Survey of formation energy and maximum zone-centre phonon frequency without LO shift across crystals of space group I-4

The formation energy and maximum zone-centre phonon frequency without LO shift tabulated here were calculated for 12 crystals of space group I-4. The calculations used MACE-MPA-0 and were run in MACE.

| crystal | formation energy (eV/atom) | max. phonon at Γ, no LO shift (cm⁻¹) |
|---|---|---|
| TlGe2AsN4 | 0.399 | 663.06 |
| Be2GeSnBi4 | 0.234 | 415.75 |
| Be2GeSnSb4 | 0.044 | 465.53 |
| Be2GeSnAs4 | -0.174 | 509.68 |
| MgAg2SiSe4 | -0.532 | 364.18 |
| AlGa4N5 | -0.712 | 675.21 |
| Zr2HfSnS8 | -1.083 | 341.77 |
| SrCaTiPbO6 | -2.535 | 714.49 |
| LaTaSi2O8 | -2.998 | 819.82 |
| LiLaZrHfO6 | -3.318 | 781.94 |
| LaHf2TaO8 | -3.469 | 784.35 |
| ScHf2TaO8 | -3.483 | 788.31 |

- The maximum zone-centre phonon frequency without LO shift ranges from 341.77 cm⁻¹ for Zr2HfSnS8 up to 819.82 cm⁻¹ for LaTaSi2O8.
- Crystals with a higher maximum zone-centre phonon frequency without LO shift tend, on the whole, to have a lower formation energy.
- One departure from the trend involves TlGe2AsN4 and Zr2HfSnS8. The maximum zone-centre phonon frequency without LO shift is 663.06 cm⁻¹ for TlGe2AsN4 and 341.77 cm⁻¹ for Zr2HfSnS8, whereas the formation energy is 0.399 eV/atom and -1.083 eV/atom respectively, so the formation energy of TlGe2AsN4 is higher despite its higher maximum zone-centre phonon frequency without LO shift.
- A mean maximum zone-centre phonon frequency without LO shift of 777.78 cm⁻¹ is found for the 5 crystals that contain oxygen, and one of 490.74 cm⁻¹ for those that do not.
- In the series Be2GeSnAs4 509.68 cm⁻¹, Be2GeSnSb4 465.53 cm⁻¹, Be2GeSnBi4 415.75 cm⁻¹, where one element is swapped for the next one down its group, every step brings a drop in the maximum zone-centre phonon frequency without LO shift.